**Calculated minimum direct gap, mean nearest-neighbour distance and formation energy of crystals of space group Pm**

The table lists the minimum direct gap, mean nearest-neighbour distance and formation energy of 10 crystals of space group Pm. All values were calculated with PBEsol in the unnamed plane-wave code.

```
crystal      minimum direct gap (eV)  mean nearest-neighbour distance (Å)  formation energy (eV/atom)
Sn2CN4                          0.26                                1.763                      0.6418
AlGa7As8                        0.56                                2.447                     -0.3206
CrAg6GeS8                       0.56                                2.276                     -0.2332
V3Al3N8                         0.70                                1.802                     -0.8772
Al3Ga2InAs6                     0.81                                2.462                     -0.3437
Al4Ga4As5P3                     1.02                                2.397                     -0.4039
Hf2GeN4                         1.35                                1.944                     -1.0136
TaNbP2O10                       1.98                                1.659                     -2.1454
Al5Ga3N8                        3.16                                1.901                     -1.1356
La2LuScO6                       3.54                                2.123                     -3.4799
```

Sn2CN4 has the highest formation energy, with 0.6418 eV/atom. La2LuScO6 has the lowest, with -3.4799 eV/atom. Crystals with a higher formation energy mostly have a smaller minimum direct gap. Compare Al3Ga2InAs6 with V3Al3N8. Al3Ga2InAs6 has a formation energy of -0.3437 eV/atom, V3Al3N8 one of -0.8772 eV/atom. Still, Al3Ga2InAs6 has a larger minimum direct gap, with 0.81 eV against 0.70 eV.